# Sheets that contain tellurium and their ionisation energy and minimum direct gap

The table below lists the ionisation energy and minimum direct gap of 13 sheets that contain tellurium. All values were calculated with PBEsol in Quantum ESPRESSO.

| crystal | ionisation energy (eV) | minimum direct gap (eV) |
|---|---|---|
| SrBi2Te4 | 5.6 | 1.314 |
| PbBi2Te4 | 5.4 | 1.241 |
| PbTe | 4.5 | 1.129 |
| Bi3SbTe6 | 5.3 | 1.128 |
| Bi4Sb2Te9 | 5.2 | 1.022 |
| PbSb2Te4 | 5.1 | 1.006 |
| Ge4TeSe3 | 4.2 | 0.798 |
| VReTe4 | 4.8 | 0.793 |
| In2Te3 | 4.9 | 0.746 |
| P2Te2Se | 4.5 | 0.665 |
| Sn4TeSe3 | 4.1 | 0.571 |
| SnTe | 3.9 | 0.494 |
| Hf2TeSeS2 | 4.9 | 0.276 |

The minimum direct gap ranges from 0.276 eV for Hf2TeSeS2 to 1.314 eV for SrBi2Te4. The minimum direct gap and the ionisation energy tend to increase together. The tendency does not hold for Ge4TeSe3 and Hf2TeSeS2: Ge4TeSe3 has the larger minimum direct gap, 0.798 eV against 0.276 eV, but a lower ionisation energy, 4.2 eV against 4.9 eV. PbTe and PbSb2Te4 form a second exception. PbTe has the larger minimum direct gap of the two, at 1.129 eV against 1.006 eV. Its ionisation energy, however, is lower than that of PbSb2Te4, at 4.5 eV against 5.1 eV.